The table below gives calculated values of the mean nearest-neighbour distance, layer spacing and minimum direct gap for 9 sheets that contain sulfur. All calculations used LDA as implemented in CP2K.

| crystal | form | mean nearest-neighbour distance (Å) | layer spacing (Å) | minimum direct gap (eV) |
|---|---|---|---|---|
| BiSb3Te3S3 | 2 layers | 2.84 | 9.480 | 0.3 |
| Bi2TeSeS | 2 layers | 2.92 | 9.490 | 0.5 |
| YBiSe2S | 2 layers | 2.75 | 9.277 | 0.6 |
| AlBiS3 | 2 layers | 2.41 | 9.239 | 0.6 |
| GaInS2 | 3 layers | 2.41 | 7.748 | 1.1 |
| ZrS2 | 5 layers | 2.53 | 5.633 | 1.4 |
| SnS2 | turned 180°, S over Sn | 2.55 | 5.649 | 1.6 |
| MoS2 | parallel, S over a hollow | 2.39 | 5.934 | 1.8 |
| Ga2SeS | turned 180°, Se over S | 2.38 | 8.411 | 1.9 |

Among the crystals listed, the largest mean nearest-neighbour distance is found for Bi2TeSeS, at 2.92 Å, while Ga2SeS has the smallest, at 2.38 Å. Crystals with a larger mean nearest-neighbour distance tend to have a smaller minimum direct gap. For SnS2 and AlBiS3, the trend does not hold: the mean nearest-neighbour distance is 2.55 Å for SnS2 and 2.41 Å for AlBiS3, whereas the minimum direct gap is 1.6 eV and 0.6 eV, respectively, so the minimum direct gap of SnS2 is larger.